For 6 crystals that contain tantalum, the table gives formation energy and volume per atom. The values come from MACE-MPA-0 calculations that I run in MACE 0.3.16. I include the mean atomic mass for comparison, but it comes straight from the formula, not from the calculations.

```
crystal     structure  formation energy (eV/atom)  volume per atom (Å³)  mean atomic mass (u)
ZrHfTa2O8         I-4                     −3.0944                  11.5                 63.30
Ta2CrSi6         C222                     −0.4046                  13.8                 64.71
TiTaSi2Ge2         C2                     −0.3951                  15.2                 71.71
TaNbCN            R3m                     −0.8206                  11.2                 74.97
TiTa3C4          C2/m                     −0.7499                  10.9                 79.85
TaWMo            Amm2                     −0.1165                  16.6                153.58
```

- Crystals with a larger volume per atom mostly have a higher formation energy as well, though not without exception.
- ZrHfTa2O8 and TiTa3C4 go against this: ZrHfTa2O8 has the larger volume per atom (11.5 Å³ against 10.9 Å³), yet its formation energy is lower, −3.0944 eV/atom against −0.7499 eV/atom.
- The volume per atom is largest for TaWMo, at 16.6 Å³, and smallest for TiTa3C4, at 10.9 Å³.

Whether all of these crystals can be made is not something these calculations show, and some exist only on paper.